## Calculated shear modulus, Poisson's ratio, Debye temperature and longitudinal speed of sound of crystals that contain phosphorus

PBEsol calculations performed in VASP provide the shear modulus, Poisson's ratio, Debye temperature and longitudinal speed of sound of the 8 crystals that contain phosphorus collected here.

| crystal | structure | shear modulus (GPa) | Poisson's ratio | elastic Debye temperature (K) | longitudinal speed of sound (km/s) |
|---|---|---|---|---|---|
| AlTlPN | Pmc2_1 | 41 | 0.31 | 321.8 | 4.85 |
| In5Sb3P2 | R3m | 22 | 0.30 | 216.4 | 3.83 |
| In2AsP | Pmm2 | 29 | 0.29 | 261.1 | 4.35 |
| AlGa2PN2 | P3m1 | 63 | 0.29 | 518.8 | 6.90 |
| AlIn5As2P4 | Pmm2 | 32 | 0.29 | 294.6 | 4.78 |
| Al4PN3 | Cm | 77 | 0.28 | 725.0 | 9.23 |
| MoP | Pnma | 125 | 0.26 | 561.0 | 7.23 |
| Al2BAsP2 | Imm2 | 59 | 0.25 | 549.2 | 7.55 |

A higher Debye temperature is, for most entries, accompanied by a higher longitudinal speed of sound. MoP and Al2BAsP2 run counter to this tendency. With 561.0 K, MoP has a higher Debye temperature than Al2BAsP2 with 549.2 K, but a lower longitudinal speed of sound: 7.23 km/s compared with 7.55 km/s. The mean longitudinal speed of sound is 4.32 km/s for the 3 crystals that contain indium and 7.15 km/s for all other crystals in the table.